Densities for a set of crystals of space group Pm-3m that contain silicon

Below are calculated values of the densities for 9 crystals of space group Pm-3m that contain silicon. The method is PBE, and the program is the unnamed code. The mean atomic mass is not a result of the calculations. It follows from the formula.

```
crystal  mean atomic mass (u)  density (g/cm³)
PdPt3Si                   144             10.7
YRu3Si                     84              7.9
LiHf3Si                   114              7.8
Ti3Si2                     40              3.5
SiS4                       31              2.9
Mg3SiO                     23              2.6
SiB6                       13              2.2
MnSi6                      32              1.7
Si6P                       28              1.6
```

In most cases, a higher mean atomic mass goes with a higher density. The tendency fails for MnSi6 and Mg3SiO. Of the two, MnSi6 has the higher mean atomic mass, with 32 u against 23 u. But the density of MnSi6 is lower: 1.7 g/cm³ against 2.6 g/cm³.

The atoms of MnSi6 occupy more space than those of Mg3SiO, at 31.07 Å³ against 15.05 Å³ per atom. This outweighs their greater mass. So MnSi6 is the less dense crystal. Of all crystals in the table, PdPt3Si has the highest density, at 10.7 g/cm³. The lowest density belongs to Si6P, at 1.6 g/cm³.